Calculated work function and density of states near the Fermi level of films that contain silicon

The following table gives calculated values for 9 films that contain silicon. The work function and density of states near the Fermi level were computed with PBE, and all runs were performed with Quantum ESPRESSO. Prior to these calculations, the crystal structures had been relaxed with PBEsol.

| crystal | crystal structure | film | work function (eV) | DOS within 0.2 eV of the Fermi level (states/eV per atom) |
|---|---|---|---|---|
| PdPtSi2(100) | Pmn2_1 | 5.3 Å | 4.692 | 0.392 |
| MoSi2(001) | I4/mmm | 7.8 Å | 4.427 | 0.465 |
| Ta2W3Si10(110) | – | 11 Å, Ta at the surface | 3.784 | 0.528 |
| TiSi(010) | Cmmm | 12.4 Å | 3.575 | 0.673 |
| VSi2(0001) | P6_422 | 10.6 Å | 4.128 | 0.893 |
| TiSi2(001) | Cmcm | 7.1 Å | 4.419 | 0.456 |
| PdSi(100) | Pnma | 8.3 Å | 4.869 | 0.384 |
| Pt2Si3(0001) | P6_3/mmc | 12.0 Å | 4.293 | 0.298 |
| TaNbSi4(0001) | – | 9 Å, Ta at the surface | 4.139 | 0.771 |

On the whole, work function and density of states near the Fermi level move in opposite directions across the table, although individual crystals depart from this. One departure from the trend concerns PdPtSi2(100) and Pt2Si3(0001). With a work function of 4.692 eV, PdPtSi2(100) lies above Pt2Si3(0001) at 4.293 eV, but its density of states near the Fermi level, 0.392 states/eV per atom, is higher than that of Pt2Si3(0001), 0.298 states/eV per atom.